### Computed effective hole mass and band gap of selected crystals that contain indium

Using r2SCAN in VASP 6.6.1, I worked out the effective hole mass and band gap for 9 crystals that contain indium, and these calculated values make up the table below.

| crystal | hole mass (mₑ) | band gap (eV) |
|---|---|---|
| GaInP2 (Amm2) | 0.21 | 1.4 |
| ScAl3In4N8 (Pm) | 0.67 | 1.4 |
| GaInSeS (Pmn2_1) | 0.69 | 1.8 |
| NaInTe2 (I4/mcm) | 0.52 | 1.0 |
| LaLuIn2O6 (I-42m) | 0.80 | 2.9 |
| AlIn5N6 (P31m) | 0.25 | 0.6 |
| AlGa6InSb8 (F-43m) | 0.06 | 0.4 |
| Sc3InN4 (P2_1/m) | 0.55 | 1.2 |
| In4As3P (I-42m) | 0.06 | 0.3 |

In most cases a larger band gap goes with a larger effective hole mass. GaInP2 and NaInTe2 are a case where the tendency fails, since GaInP2 has the larger band gap (1.4 eV compared with 1.0 eV) but an effective hole mass that is smaller (0.21 mₑ compared with 0.52 mₑ).